Summary of calculated defect formation energy and maximum shift of a host atom in copper vacancies

For 12 copper vacancies, the table gives the defect formation energy and maximum shift of a host atom. These are calculated values, obtained with SevenNet-l3i5 in SevenNet.

```
crystal	crystal structure	defect	defect formation energy (eV)	max. shift of a host atom (Å)
GaCuO2	P6_3/mmc	Cu vacancy, cell of 31 atoms	0.686	0.2
ZnBe4Cu	F-43m	Cu vacancy, cell of 47 atoms	0.700	0.1
ThCu2H2	P6/mmm	Cu vacancy, cell of 29 atoms	0.704	0.1
CsCuC2	P4_2/mmc	Cu vacancy, cell of 31 atoms	3.086	0.1
MgCu2	cubic Laves	Cu vacancy, cell of 23 atoms	0.948	0.0
CuAuSnBi	P3m1	Cu vacancy, cell of 35 atoms	-0.136	0.2
Cu	P6_3/mmc	Cu vacancy (site 1 of 2), cell of 35 atoms	1.021	0.0
CaCuF4	I4/mcm	Cu vacancy, cell of 23 atoms	4.406	0.3
Ni2Cu7	P-31m	Cu vacancy (next to 10 Cu and 2 Ni), cell of 26 atoms	0.980	0.1
Al7Cu	C2/m	Cu vacancy, cell of 31 atoms	0.525	0.0
ThRbCuS3	Cmcm	Cu vacancy, cell of 35 atoms	0.696	0.2
Ba2LuCu3O6	P4/mmm	Cu vacancy (4-fold site), cell of 47 atoms	0.638	0.1
```

The defect formation energy is highest for the Cu vacancy in CaCuF4, with 4.406 eV, and lowest for the Cu vacancy in CuAuSnBi, with -0.136 eV. Across the table, the defect formation energy does not follow the maximum shift of a host atom in any obvious way.

All defects here are neutral. Their energies refer to atoms exchanged with the pure elements.